**Ionisation energy, electron affinity and band gap of films that contain arsenic**

Here we compare ionisation energy, electron affinity and band gap for 13 films that contain arsenic. The values come from calculations with PBEsol, run in GPAW.

\begin{tabular}{lrrrrr}
\hline
crystal & crystal structure & film & ionisation energy (eV) & electron affinity (eV) & band gap (eV) \\
\hline
Al4GaAs5(100) & Imm2 & 8.0 Å & 5.315 & 4.2 & 1.079 \\
ZnSnSbAs(110) & – & 9 Å, As at the surface & 4.766 & 4.5 & 0.281 \\
GaAs(001) & Pa-3 & 3.5 Å & 5.539 & 3.9 & 1.653 \\
InBAs2(11-20) & P3m1 & 3.8 Å & 5.213 & 4.3 & 0.865 \\
InBAsP(100) & Pmn2\_1 & 3.7 Å & 5.470 & 4.1 & 1.324 \\
Ga4InSb2As3(010) & Cm & 8.4 Å & 4.805 & 4.0 & 0.816 \\
BAs(110) & zinc blende & 21.9 Å & 5.069 & 4.9 & 0.187 \\
Ga2In2AsP2N(11-20) & – & 8 Å, N at the surface & 5.257 & 4.2 & 1.010 \\
Al2GaIn2As5(010) & Cm & 8.3 Å & 5.149 & 4.1 & 1.080 \\
AlGaSbAs(11-20) & P3m1 & 4.2 Å & 5.400 & 3.8 & 1.597 \\
Al2SbAs(11-20) & P3m1 & 4.2 Å & 5.494 & 3.8 & 1.661 \\
Al6SbAs5(10-10) & P31m & 18.3 Å & 5.156 & 3.9 & 1.235 \\
GaInSbAs(11-20) & R3m & 10.8 Å & 4.712 & 4.2 & 0.555 \\
\hline
\end{tabular}

Ionisation energy and band gap tend to move together. Where the ionisation energy is higher, the band gap is mostly larger. Not every crystal fits. Al4GaAs5(100) has a higher ionisation energy than Al6SbAs5(10-10) (5.315 eV against 5.156 eV), but a smaller band gap (1.079 eV against 1.235 eV).